Calculated maximum gap near the Fermi level and maximum atomic spin moment (method PBEsol, code GPAW 26.7.0) are tabulated for 12 point defects in crystals that contain rubidium.

```
crystal,crystal structure,defect,max. gap near the Fermi level (eV),max. spin moment of an atom (μB)
Rb2AgMoCl6,Fm-3m,"S-doped, cell of 30 atoms",0.63,2.288
Rb2TeSe4,C2/m,16.7% Nb,0.25,0.653
Rb4TiPtF12,P-3m1,"F vacancy (5-fold site), cell of 35 atoms",0.95,0.580
CsRbPdCl6,F-43m,"Cl vacancy, cell of 35 atoms",0.39,0.440
CsRbCl2,P4/mmm,"Se-doped, cell of 32 atoms",3.31,0.348
RbF,rock salt,"H interstitial, cell of 33 atoms",2.79,0.247
Rb2GeS3,C2/m,16.7% Br,0.98,0.162
CsRbSiAs2,Ima2,"Sn-doped, cell of 30 atoms",0.59,0.160
CsRbO,half-Heusler,"Cs vacancy, −0.5% biaxial strain in the (001) plane, cell of 23 atoms",1.58,0.088
RbMgBO3,P6_3/mmc,"Mg vacancy, cell of 35 atoms",4.43,0.081
CsRb3H4,Pm-3m,"H interstitial, cell of 33 atoms",1.54,0.025
RbCl,rock salt,"Cl vacancy, cell of 31 atoms",4.09,0.010
```

Across the table, the maximum gap near the Fermi level largely falls as the maximum atomic spin moment rises. Se-doped CsRbCl2 and Sn-doped CsRbSiAs2 do not follow this: Se-doped CsRbCl2 has the larger maximum atomic spin moment (0.348 μB against 0.160 μB), but its maximum gap near the Fermi level is larger (3.31 eV against 0.59 eV). A further exception: S-doped Rb2AgMoCl6 has the larger maximum atomic spin moment (2.288 μB against 0.440 μB for the Cl vacancy in CsRbPdCl6), yet its maximum gap near the Fermi level is larger (0.63 eV against 0.39 eV). The largest maximum gap near the Fermi level belongs to the Mg vacancy in RbMgBO3 and the smallest maximum gap near the Fermi level to Rb2TeSe4 with 16.7% Nb.